## Distance to the site's neighbours and change in volume per atom of point defects in crystals that contain oxygen: calculated values

For 9 point defects in crystals that contain oxygen, the distance to the site's neighbours and change in volume per atom given here were obtained from calculations with SevenNet-0, performed in SevenNet 0.13.0.

```
crystal   crystal structure                      defect  mean distance to neighbours (Å)  change in volume (%)
TaIrO4               Pmn2_1                    12.5% Sb                           2.2721                  1.30
KNbO3                   R3m                    8.33% Cl                           2.5408                  8.20
Mg7ZnO8                P2/m   F-doped, cell of 32 atoms                           2.2339                  2.05
Zr3HfO8               I-42m  Nb-doped, cell of 24 atoms                           1.9787                 -0.80
CaTiSiO5               C2/c  Sc-doped, cell of 32 atoms                           2.3121                 -1.46
WMoO6                  P4mm                     8.33% N                           1.7634                  1.40
ZnSiO3                 Imm2   N-doped, cell of 50 atoms                           1.9642                  0.83
AlInO3                  R32  Sn-doped, cell of 40 atoms                           2.1262                  0.13
ZrO2               P4_2/nmc  Hf-doped, cell of 24 atoms                           2.0592                 -0.55
```

The values given here reveal no systematic dependence of the distance to the site's neighbours on the change in volume per atom. Of all the entries, KNbO3 with 8.33% Cl shows the largest change in volume per atom (8.20 %), while Sc-doped CaTiSiO5 shows the smallest change in volume per atom (-1.46 %).